### Calculated formation energy and minimum direct gap of crystals that contain zirconium

The table lists the formation energy and minimum direct gap of 15 crystals that contain zirconium. All values were calculated with PBEsol in Quantum ESPRESSO.

| crystal | formation energy (eV/atom) | minimum direct gap (eV) |
|---|---|---|
| ZrRuTe (half-Heusler) | -0.71 | 1.134 |
| ZrPtGe (half-Heusler) | -1.03 | 1.872 |
| ZrHfS4 (Pmmn) | -1.41 | 0.678 |
| Zr2SN2 (P6_3/mmc) | -1.87 | 1.575 |
| Zr2InTlO6 (Amm2) | -2.39 | 1.642 |
| ZrTiPb2O6 (Imm2) | -2.45 | 2.749 |
| ZrSi2O6 (C222) | -2.98 | 5.332 |
| SrZrAl2O6 (P4/mmm) | -3.04 | 2.326 |
| Ba2SrZr2Nb2O12 (R-3m) | -3.16 | 2.170 |
| ZrTi3O8 (Cm) | -3.22 | 2.628 |
| Zr2HfSiO8 (I-4) | -3.38 | 4.234 |
| SrZrO3 (P4/mbm) | -3.38 | 3.398 |
| Zr4HfO10 (I4/mmm) | -3.52 | 3.439 |
| ZrHfO4 (I4_1md) | -3.55 | 3.801 |
| ZrHf3O8 (Amm2) | -3.60 | 4.473 |

In most cases, a larger minimum direct gap goes with a lower formation energy. ZrSi2O6 and SrZrO3 go against this trend. The minimum direct gap of ZrSi2O6 is larger (5.332 eV against 3.398 eV). Yet its formation energy is higher: -2.98 eV/atom against -3.38 eV/atom. ZrTiPb2O6 and Ba2SrZr2Nb2O12 form another counterexample. The minimum direct gap of ZrTiPb2O6 is larger (2.749 eV against 2.170 eV), while its formation energy is higher (-2.45 eV/atom against -3.16 eV/atom). For formation energy, ZrRuTe stands at the top with -0.71 eV/atom. ZrHf3O8 stands at the bottom with -3.60 eV/atom.